For 13 crystals of four elements, the table gives the minimum direct gap and mean nearest-neighbour distance. The values come from calculations with LAK, carried out in VASP 6.6.1. The column of mean atomic masses is taken from the formulas rather than computed.

```
crystal       structure  minimum direct gap (eV)  mean atomic mass (u)  mean nearest-neighbour distance (Å)
ScAl2Ga3N6         P31m                     3.48                 32.68                               1.9386
Al2GaInN4            Cm                     2.42                 36.82                               1.9355
MgScS2I           I-4m2                     2.60                 52.06                               2.5726
KLaHf2O6          I-42m                     4.73                 63.10                               2.1937
Y3Al2BN6           P3m1                     2.30                 34.63                               1.9275
Cs4GePb3Br12      Im-3m                     2.02                109.24                               3.1512
CdMoSnO6           P312                     2.54                 47.01                               2.0022
TaAlPb2O6        P4/mmm                     2.16                 71.83                               2.0989
MgScSe2I          I-4m2                     2.41                 70.82                               2.6901
Ba2TaGaO6         Fm-3m                     4.55                 62.13                               2.1928
TiSnPb2O6        P4/mmm                     2.39                 67.70                               2.1556
NaLiSO             P3m1                     0.50                 19.50                               2.0127
HfTiSn2O6          Amm2                     2.32                 55.98                               1.9768
```

The mean atomic mass broadly follows the mean nearest-neighbour distance. Compare MgScS2I with TaAlPb2O6. The mean nearest-neighbour distance is 2.5726 Å for MgScS2I and 2.0989 Å for TaAlPb2O6. The mean atomic mass, however, is 52.06 u for MgScS2I and 71.83 u for TaAlPb2O6, so it is lower for MgScS2I. A further exception appears when NaLiSO is compared with Al2GaInN4. Here NaLiSO shows the larger mean nearest-neighbour distance (2.0127 Å against 1.9355 Å). Yet its mean atomic mass of 19.50 u is lower than the 36.82 u found for Al2GaInN4. A calculation of this kind does not prove that a crystal can be made. Some of the crystals here exist only on paper.